# Calculated effective hole mass, effective electron mass and band gap of crystals with the spinel structure

The table below lists the effective hole mass, effective electron mass and band gap of 11 crystals with the spinel structure. All values were calculated with PBEsol in Quantum ESPRESSO.

```
crystal   hole mass (mₑ)  electron mass (mₑ)  band gap (eV)
In2CdS4              0.9                0.11          1.175
Zn2GeO4              1.2                0.23          1.468
Zn2SiO4              1.1                0.31          2.548
Mg2GeO4              0.9                0.32          3.238
MgAl2Se4             0.6                0.36          1.679
CaCo2Se4             1.8                0.42          0.552
CaCo2S4              1.5                0.58          0.833
MgCo2S4              1.6                0.62          0.689
MgSc2O4              1.1                0.86          3.885
TiNi2O4              1.7                2.62          0.589
Rb2MoO4              2.9                3.29          4.565
```

The effective hole mass ranges from 0.6 mₑ for MgAl2Se4 to 2.9 mₑ for Rb2MoO4. There is a general tendency for the effective electron mass to be larger where the effective hole mass is larger. The tendency does not hold for every pair. Compare Zn2GeO4 and MgAl2Se4: Zn2GeO4 has the larger effective hole mass (1.2 mₑ against 0.6 mₑ), while its effective electron mass is smaller (0.23 mₑ against 0.36 mₑ).